**Table of density, formation energy and minimum direct gap for crystals of space group C2/m**

We calculated the density, formation energy and minimum direct gap of 15 crystals of space group C2/m with LDA, using Quantum ESPRESSO 7.5, and collected the results in the table below.

| crystal | density (g/cm³) | formation energy (eV/atom) | minimum direct gap (eV) |
|---|---|---|---|
| TiO2 | 3.83 | −3.4297 | 3.04 |
| Al2O3 | 3.67 | −3.3844 | 5.06 |
| Sr3Ca2O5 | 4.69 | −3.1850 | 3.30 |
| SiO2 | 4.15 | −3.0901 | 6.21 |
| LiNbO3 | 4.31 | −2.8506 | 3.54 |
| AlGaO3 | 4.99 | −2.8044 | 3.43 |
| In2Si2O7 | 5.16 | −2.6200 | 3.12 |
| AlInO3 | 5.97 | −2.5476 | 2.25 |
| MgZn2O3 | 6.07 | −2.0859 | 2.42 |
| AlInCu2O4 | 6.08 | −1.8183 | 1.36 |
| YScInN3 | 6.48 | −1.4316 | 0.96 |
| Ba8Bi4NF | 6.47 | −1.3194 | 0.25 |
| ScAlInN3 | 6.00 | −1.1671 | 2.57 |
| Sc2AlIn3N6 | 6.80 | −0.9931 | 2.62 |
| ScGaInN3 | 6.93 | −0.8313 | 1.89 |

On the whole, the density goes up with the formation energy: where the formation energy is higher, the density is mostly higher too. For ScAlInN3 against AlInCu2O4 it works the other way: the higher formation energy belongs to ScAlInN3 (−1.1671 eV/atom against −1.8183 eV/atom), but the density of ScAlInN3 is lower (6.00 g/cm³ against 6.08 g/cm³).